Computed values of densities of states near the Fermi level across crystals that contain copper

Calculations with PBEsol in FLEUR were carried out for 8 crystals that contain copper. The table gives the resulting densities of states near the Fermi level. Prior to these calculations, all structures were relaxed with r2SCAN. The mean atomic mass requires no calculation of the crystal, as it is fixed by the chemical formula.

```json
[
  {"crystal": "Cu3Ir (P6_3/mmc)", "mean atomic mass (u)": 95.71, "DOS within 0.2 eV of the Fermi level (states/eV per atom)": 0.96},
  {"crystal": "CuPdO2 (R-3m)", "mean atomic mass (u)": 50.49, "DOS within 0.2 eV of the Fermi level (states/eV per atom)": 0.80},
  {"crystal": "ZnCuO2 (I4_1/amd)", "mean atomic mass (u)": 40.23, "DOS within 0.2 eV of the Fermi level (states/eV per atom)": 0.70},
  {"crystal": "Sc4Zn2CuIr (R-3m)", "mean atomic mass (u)": 70.79, "DOS within 0.2 eV of the Fermi level (states/eV per atom)": 0.56},
  {"crystal": "In3Ni2Cu (Cmmm)", "mean atomic mass (u)": 87.57, "DOS within 0.2 eV of the Fermi level (states/eV per atom)": 0.44},
  {"crystal": "Cd2Cu2N (P4/mmm)", "mean atomic mass (u)": 73.18, "DOS within 0.2 eV of the Fermi level (states/eV per atom)": 0.37},
  {"crystal": "Al3Cu2Rh (P4/mmm)", "mean atomic mass (u)": 51.82, "DOS within 0.2 eV of the Fermi level (states/eV per atom)": 0.35},
  {"crystal": "AlCu (C2/m)", "mean atomic mass (u)": 45.26, "DOS within 0.2 eV of the Fermi level (states/eV per atom)": 0.21}
]
```

The highest density of states near the Fermi level in the table belongs to Cu3Ir (0.96 states/eV per atom), the lowest to AlCu (0.21 states/eV per atom). Sorting the crystals by mean atomic mass does not bring out any consistent trend in the density of states near the Fermi level.